## Data set: crystals that contain strontium and their elastic constant C44, mean nearest-neighbour distance and elastic constant C12

Below are 8 crystals that contain strontium. Their elastic constant C44, mean nearest-neighbour distance and elastic constant C12 were computed at the PET-MAD-S 1.6 level with UPET 0.3.1.

| crystal | structure | C44 (GPa) | mean nearest-neighbour distance (Å) | C12 (GPa) |
|---|---|---|---|---|
| SrIn2 | P6/mmm | 25 | 3.09 | 19 |
| SrCdSbF | P4/nmm | 25 | 2.73 | 23 |
| BaSrMg4As4 | P-3m1 | 40 | 2.81 | 24 |
| SrLa2In | Heusler | 22 | 3.51 | 36 |
| SrHgCl3 | R3c | 7 | 2.90 | 40 |
| SrHgN | P4_2/mmc | 17 | 2.36 | 51 |
| SrHgF3 | R3c | 14 | 2.43 | 59 |
| SrRuN2 | P4/nmm | 47 | 2.08 | 226 |

Now we compare the elastic constant C44 with the mean nearest-neighbour distance. In this table, no clear relation between them can be seen. The mean elastic constant C44 depends on the group. It is 13 GPa for the 3 crystals that contain mercury. It is 32 GPa for those that do not. Of all the crystals, SrRuN2 has the highest elastic constant C44, with 47 GPa. At the other end stands SrHgCl3, with 7 GPa.